# Table of Poisson's ratio, shear modulus and effective electron mass for crystals that contain carbon

The table lists the Poisson's ratio, shear modulus and effective electron mass of 9 crystals that contain carbon, calculated with r2SCAN in VASP 6.6.1.

| crystal | Poisson's ratio | shear modulus (GPa) | electron mass (mₑ) |
|---|---|---|---|
| GeSiC2 (P3m1) | 0.164 | 181 | 0.38 |
| GeC (zinc blende) | 0.180 | 159 | 0.32 |
| Si3GeC2 (Cmc2_1) | 0.180 | 130 | 0.31 |
| Si2CO6 (C2) | 0.194 | 69 | 0.52 |
| SnC (P6_3mc) | 0.221 | 94 | 0.09 |
| InSiCN (P3m1) | 0.251 | 105 | 0.23 |
| Sc2C3N6 (C2/m) | 0.300 | 58 | 0.85 |
| K2PtC2 (P-3m1) | 0.305 | 19 | 0.26 |
| SiCO4 (F-43m) | 0.324 | 77 | 0.66 |

SiCO4 has the highest Poisson's ratio in the table (0.324) and GeSiC2 the lowest (0.164). Where the shear modulus is higher, the Poisson's ratio is mostly lower. InSiCN and Si2CO6 go against this: InSiCN has the higher shear modulus (105 GPa against 69 GPa), yet its Poisson's ratio is higher (0.251 against 0.194). The mean Poisson's ratio is 0.175 over the 3 crystals that contain germanium and 0.266 over the remainder.